Calculated effective electron mass, band gap and lattice parameter a across crystals of space group Pc that contain selenium

The table below collects the calculated effective electron mass, band gap and lattice parameter a of 8 crystals of space group Pc that contain selenium, obtained with r2SCAN in VASP.

| crystal | electron mass (mₑ) | band gap (eV) | a (Å) |
|---|---|---|---|
| Li2MgSnSe2S2 | 0.410 | 2.66 | 6.5994 |
| Li2MgSnSe3S | 0.396 | 2.51 | 6.6854 |
| Li2MgSnSe4 | 0.377 | 2.38 | 6.7923 |
| Li2AlGaSe4 | 0.332 | 2.98 | 6.8039 |
| ZnCd3Se4 | 0.103 | 1.18 | 6.9634 |
| NaIn2AgSe4 | 0.129 | 0.91 | 7.3117 |
| Cd2Pb2TeSe2S | 0.208 | 0.79 | 7.4496 |
| Ga4SnSe7 | 0.282 | 2.06 | 7.6465 |

Of the crystals listed, Ga4SnSe7 has the largest lattice parameter a, 7.6465 Å, and Li2MgSnSe2S2 the smallest, 6.5994 Å. Where the lattice parameter a is larger, the effective electron mass is usually smaller. For Ga4SnSe7, the lattice parameter a of 7.6465 Å exceeds the 6.9634 Å of ZnCd3Se4, yet its effective electron mass is larger, 0.282 mₑ against 0.103 mₑ, contrary to the trend.